The following table holds band gap, Debye temperature and volume per atom of 13 crystals of two elements, as computed with LAK in VASP.

\begin{tabular}{lrrrr}
\hline
crystal & structure & band gap (eV) & elastic Debye temperature (K) & volume per atom (Å³) \\
\hline
ZrO2 & fluorite & 3.90 & 631.7 & 11.3 \\
GaP & zinc blende & 2.29 & 447.5 & 21.0 \\
SnC7 & P-43m & 1.83 & 1014.3 & 8.3 \\
CdS & zinc blende & 1.74 & 199.7 & 26.7 \\
GaN & rock salt & 1.41 & 619.7 & 9.6 \\
InP & zinc blende & 1.35 & 314.0 & 26.7 \\
SiGe & zinc blende & 1.18 & 486.3 & 22.2 \\
GeTe & rock salt & 0.21 & 275.4 & 28.5 \\
TaN & rock salt & 0.00 & 401.6 & 10.9 \\
HgS & zinc blende & 0.00 & 162.9 & 27.6 \\
TiN & rock salt & 0.00 & 921.6 & 9.8 \\
ZrN & rock salt & 0.00 & 663.4 & 12.4 \\
TaC & rock salt & 0.00 & 588.6 & 11.3 \\
\hline
\end{tabular}

The Debye temperature spans from 162.9 K for HgS to 1014.3 K for SnC7. The table shows the Debye temperature mostly running against the volume per atom: larger volume per atom, lower Debye temperature. Not every pair follows the pattern. For ZrN and TaN, the volumes per atom are 12.4 Å³ and 10.9 Å³, so ZrN has the larger volume per atom, yet the Debye temperatures are 663.4 K and 401.6 K, and the Debye temperature of ZrN is the higher one.